Here we have 6 films with (001) faces that contain silicon. Their mean nearest-neighbour distance and work function were computed with PBE, using VASP.

| crystal | crystal structure | film | mean nearest-neighbour distance (Å) | work function (eV) |
|---|---|---|---|---|
| CoSi(001) | – | 9 Å, Co at the surface | 2.3095 | 4.545 |
| W2MoSi6(001) | C222 | 19.8 Å | 2.5252 | 4.274 |
| Co3RuSi4(001) | – | 9 Å, Ru at the surface | 2.3217 | 4.410 |
| TiCoSi(001) | Pnma | 10.3 Å | 2.3628 | 3.748 |
| TiSi(001) | – | 10 Å, Si at the surface | 2.4682 | 4.079 |
| NiSi(001) | Pnma | 8.4 Å | 2.2828 | 4.511 |

There is a clear tendency in the table for a larger work function to come with a smaller mean nearest-neighbour distance. Look at W2MoSi6(001) and TiCoSi(001) to see that the rule is not strict: W2MoSi6(001) has a larger work function (4.274 eV against 3.748 eV), but a larger mean nearest-neighbour distance (2.5252 Å against 2.3628 Å). The work function runs from 3.748 eV for TiCoSi(001) up to 4.545 eV for CoSi(001).